# Calculated Young's modulus and volume per atom of crystals of space group Cmcm

We begin with a table of 6 crystals of space group Cmcm, giving the Young's modulus and volume per atom of each as calculated with PBE+D3(BJ) in the unnamed program.

| crystal | Young's modulus (GPa) | volume per atom (Å³) |
|---|---|---|
| SiPbO3 | 192 | 11.204 |
| PbGeO3 | 162 | 12.407 |
| AuO2 | 57 | 14.128 |
| SnPbO3 | 120 | 14.209 |
| HfTe5 | 32 | 32.119 |
| ZrTe5 | 31 | 32.215 |

The volume per atom is largest for ZrTe5 (32.215 Å³) and smallest for SiPbO3 (11.204 Å³). Crystals with a larger volume per atom tend, on the whole, to have a lower Young's modulus. Compare SnPbO3 with AuO2: SnPbO3 has the larger volume per atom, 14.209 Å³ as against 14.128 Å³, and yet its Young's modulus (120 GPa) is higher than that of AuO2 (57 GPa).